Table of band gap, net spin moment per atom, formation energy and volume per atom for crystals that contain oxygen

The table lists band gap, net spin moment per atom, formation energy and volume per atom for 6 crystals that contain oxygen, calculated with LDA in CP2K 2026.2. LDA usually gives band gaps smaller than measured. With LDA, volumes usually come out slightly below measured values and densities slightly above.

```
crystal	band gap (eV)	net moment per atom (μB)	formation energy (eV/atom)	volume per atom (Å³)
MnAlCdAgO4 (I-4)	0.0	0.61	-1.681	12.967
AlFeO3 (R3c)	0.2	1.00	-2.366	9.011
CrAsO4 (Cmcm)	0.0	0.50	-1.649	10.637
TiAl2PbO6 (P-3m1)	0.0	0.00	-2.665	10.838
VCdO3 (Cmcm)	0.0	0.18	-2.002	15.663
FePbO2 (P4/mmm)	0.0	0.97	-0.645	13.079
```

Volume per atom tends to be smaller where band gap is larger. The 3 crystals that contain aluminium have a mean volume per atom of 10.939 Å³, the rest 13.126 Å³.